Maximum zone-centre phonon frequency without LO shift, density of states near the Fermi level and mean nearest-neighbour distance for a set of crystals of two elements

This table gives the maximum zone-centre phonon frequency without LO shift, density of states near the Fermi level and mean nearest-neighbour distance of 12 crystals of two elements. The figures were calculated, using r2SCAN within the unnamed code. We include the mean atomic mass for comparison, but it is derived from the formula rather than from the calculations.

| crystal | structure | max. phonon at Γ, no LO shift (cm⁻¹) | mean atomic mass (u) | DOS within 0.2 eV of the Fermi level (states/eV per atom) | mean nearest-neighbour distance (Å) |
|---|---|---|---|---|---|
| Mn3Ir | P6_3/mmc | 308 | 89.3 | 1.0 | 2.43 |
| NiCu2 | I4/mmm | 257 | 61.9 | 0.6 | 2.48 |
| V3Pb | Pm-3n | 238 | 90.0 | 1.3 | 2.57 |
| AlRh | WC type | 362 | 64.9 | 0.7 | 2.54 |
| Pd3Se2 | R32 | 213 | 95.4 | 0.4 | 2.54 |
| TiS2 | P4_2/mnm | 404 | 37.3 | 0.1 | 2.37 |
| NbAl3 | I4/mmm | 366 | 43.5 | 0.1 | 2.71 |
| NbC | WC type | 496 | 52.5 | 0.8 | 2.27 |
| TiSe2 | P4_2/mnm | 313 | 68.6 | 0.1 | 2.49 |
| YZn | CsCl type | 148 | 77.1 | 0.9 | 3.09 |
| YbTe | rock salt | 117 | 150.3 | 0.6 | 3.14 |
| AlW | Cmmm | 361 | 105.4 | 0.4 | 2.69 |

The mean atomic mass and the maximum zone-centre phonon frequency without LO shift tend to move in opposite directions: a higher mean atomic mass mostly goes with a lower maximum zone-centre phonon frequency without LO shift. The trend does not hold for AlW and YZn. Although the mean atomic mass of AlW is higher (105.4 u against 77.1 u), its maximum zone-centre phonon frequency without LO shift of 361 cm⁻¹ is higher than the 148 cm⁻¹ of YZn.

TiSe2 also departs from the pattern when set against NiCu2: its mean atomic mass is higher (68.6 u against 61.9 u), yet its maximum zone-centre phonon frequency without LO shift is higher (313 cm⁻¹ against 257 cm⁻¹). Of the crystals listed, NbC has the highest maximum zone-centre phonon frequency without LO shift (496 cm⁻¹) and YbTe the lowest (117 cm⁻¹).